### A table of formation energy and volume per atom for crystals that contain silicon

Using UPET with PET-MAD-S 1.6, the formation energy and volume per atom were calculated for 14 crystals that contain silicon. The table below shows what came out. The column with the mean atomic mass is different from the others, because it depends only on the formula and not on any calculation.

```
crystal	structure	formation energy (eV/atom)	volume per atom (Å³)	mean atomic mass (u)
TaNbW6Si6Ge2	Fmm2	0.10	15.02	106
SiGe6Sn5	P31m	0.04	27.53	88
LiAlSi	half-Heusler	-0.24	17.25	21
V3Si4As2	C222	-0.28	13.19	46
TiTaSi2	R-3m	-0.31	16.47	71
ZrHfNb2Si4	Pmmm	-0.38	16.90	71
Ge2SiN4	R3m	-0.39	9.30	33
Ti3MoSi4	Pmmm	-0.41	14.44	44
CaGaSiH	P3m1	-0.46	17.01	35
TaNbMoSi6	P2	-0.46	13.96	60
ZrTiSi4	P2/c	-0.50	15.31	42
Ti8Si5Ge3	P2/m	-0.51	15.02	46
Hf3Ti5Si8	Pm	-0.81	15.66	62
K2CdSiSe4	I-4	-1.03	29.84	67
```

The formation energy spans a range from -1.03 eV/atom for K2CdSiSe4 up to 0.10 eV/atom for TaNbW6Si6Ge2. These are the lowest and highest values in the table. The formation energy and the mean atomic mass show no clear connection in these results.